The table lists the minimum direct gaps of 15 crystals of three elements, calculated with r2SCAN in GPAW. All calculations use structures relaxed earlier with PBEsol. The mean atomic mass is not calculated but follows from the formula.

| crystal | minimum direct gap (eV) | mean atomic mass (u) |
|---|---|---|
| Tl3SbO3 (R3m) | 2.0 | 111.8 |
| RbInBr4 (P2_1/c) | 2.5 | 86.7 |
| GaAgSe2 (I-42d) | 0.8 | 83.9 |
| AlInAs2 (R3m) | 1.1 | 72.9 |
| Al4Sb3P (Cm) | 0.8 | 63.0 |
| AlCuSe2 (I-42d) | 1.5 | 62.1 |
| Ga2InP3 (Imm2) | 1.8 | 57.9 |
| Nb2SnO6 (R3) | 2.5 | 44.5 |
| Al3SbP2 (I-4m2) | 1.5 | 44.1 |
| YGa5N6 (Cm) | 2.3 | 43.5 |
| SiSnC2 (P6_3mc) | 2.7 | 42.7 |
| Al2AsP (R3m) | 2.6 | 40.0 |
| Al3InO6 (R3) | 4.6 | 29.2 |
| LiAsF6 (R-3) | 6.2 | 24.5 |
| AlNO4 (P2_1) | 6.5 | 17.5 |

Mean minimum direct gap: 3.9 eV for the 4 crystals that contain oxygen, 2.2 eV for the rest. Crystals with a larger minimum direct gap mostly have a lower mean atomic mass. RbInBr4 is an exception: its minimum direct gap is larger than that of Al3SbP2 (2.5 eV against 1.5 eV), yet its mean atomic mass is higher (86.7 u against 44.1 u).